Calculated distance to the site's neighbours, substitution energy and change in volume per atom for aluminium-doped crystals

Below are 11 aluminium-doped crystals. For each, the table gives distance to the site's neighbours, substitution energy and change in volume per atom as calculated with r2SCAN in VASP.

| crystal | crystal structure | defect | mean distance to neighbours (Å) | substitution energy (eV) | change in volume (%) |
|---|---|---|---|---|---|
| CoNiSi4 | Pmmn | Al-doped, cell of 24 atoms | 2.48 | 3.962 | 4.97 |
| Zn2CdSe3 | P3m1 | Al-doped, cell of 24 atoms | 2.46 | 0.977 | 1.93 |
| SiO2 | P4_2/mnm | Al-doped, cell of 24 atoms | 1.85 | 0.994 | 1.73 |
| ZnGeAs2 | I-42d | Al-doped, cell of 32 atoms | 2.47 | 0.394 | 1.30 |
| ZnCd3Se4 | P-43m | Al-doped, cell of 32 atoms | 2.43 | 0.497 | 1.23 |
| Si5Ge7 | R3 | Al-doped, cell of 24 atoms | 2.45 | 0.450 | 0.97 |
| Mo3Si | Fm-3m | Al-doped, cell of 32 atoms | 2.70 | 0.114 | 0.56 |
| GaMo3 | Pm-3n | Al-doped, cell of 32 atoms | 2.76 | -0.313 | 0.04 |
| Ga2InN3 | P6_3mc | Al-doped, cell of 36 atoms | 1.93 | -1.869 | -0.46 |
| In2Pt | antifluorite | Al-doped, cell of 24 atoms | 2.66 | -0.247 | -1.30 |
| Si3Sn | R3m | Al-doped, cell of 28 atoms | 2.43 | 0.051 | -1.49 |

The largest change in volume per atom is that of Al-doped CoNiSi4, at 4.97 %. The smallest change in volume per atom is that of Al-doped Si3Sn, at -1.49 %. There is a tendency here. Crystals with a larger change in volume per atom usually have a higher substitution energy. Compare Al-doped GaMo3 with Al-doped Si3Sn. Al-doped GaMo3 has the larger change in volume per atom (0.04 % against -1.49 %), but its substitution energy is lower (-0.313 eV against 0.051 eV). The defects are neutral. Their energies are for atoms exchanged with the pure elements.